Gathered in the table are 11 films with (10-11) faces, together with their work function and density of states near the Fermi level as calculated with the unnamed code using HSE06. All crystals were first relaxed at the PBEsol level, and these structures were then used throughout.

```
crystal                                film  work function (eV)  DOS within 0.2 eV of the Fermi level (states/eV per atom)
Ti2Al3B10(10-11)    10 Å, Ti at the surface                4.33                                                       0.23
Hf5Ti2B14(10-11)    15 Å, Ti at the surface                4.71                                                       0.15
Mg3Au2B10(10-11)    11 Å, Au at the surface                4.41                                                       0.11
Ta18Al19Ga2(10-11)  13 Å, Ga at the surface                3.95                                                       0.44
ZrB2(10-11)         13 Å, Zr at the surface                4.14                                                       0.16
Hf5V2B14(10-11)      15 Å, V at the surface                4.76                                                       0.16
Zr2TiB6(10-11)      13 Å, Ti at the surface                4.71                                                       0.17
Ag4Au2Pd21(10-11)   11 Å, Au at the surface                5.11                                                       0.86
Ta18Al19Ge2(10-11)  13 Å, Ge at the surface                3.91                                                       0.46
Mg3Al2B10(10-11)    11 Å, Al at the surface                4.34                                                       0.18
Mg3Sc2B10(10-11)    11 Å, Sc at the surface                3.74                                                       0.15
```

The work functions do not follow the densities of states near the Fermi level in any recognisable way across these crystals.